## Calculated volume per atom and band gap of crystals that contain scandium

This entry collects the volume per atom and band gap of 9 crystals that contain scandium. The values are results of r2SCAN calculations performed with VASP 6.6.1. The mean atomic mass given in the table is determined by the composition alone and does not derive from the calculations.

| crystal | mean atomic mass (u) | volume per atom (Å³) | band gap (eV) |
|---|---|---|---|
| Sc2AlInN4 (I-4m2) | 36 | 11.11 | 1.84 |
| Sc2TiFeO6 (Amm2) | 29 | 16.50 | 1.08 |
| LaSc4AlN6 (C2/m) | 36 | 12.24 | 0.78 |
| ScCuTe2 (P3m1) | 91 | 26.02 | 0.44 |
| Y2Sc5N7 (R-3m) | 36 | 12.36 | 0.36 |
| ScInO3 (cubic perovskite) | 42 | 13.01 | 0.00 |
| ScAu2 (I4/mmm) | 146 | 18.37 | 0.00 |
| Sc2Al4FeGe2 (I4/mmm) | 44 | 16.94 | 0.00 |
| ScPt2Sn (Heusler) | 138 | 17.79 | 0.00 |

Taking separately the 3 crystals that contain nitrogen, one obtains a mean band gap of 0.99 eV. The remaining crystals give 0.25 eV. Taken as a whole, the table shows a lower mean atomic mass for crystals whose band gap is larger. The tendency does not hold for ScCuTe2 and ScInO3. With a band gap of 0.44 eV, ScCuTe2 lies above ScInO3 at 0.00 eV, yet the mean atomic mass of ScCuTe2 is higher, with 91 u against 42 u.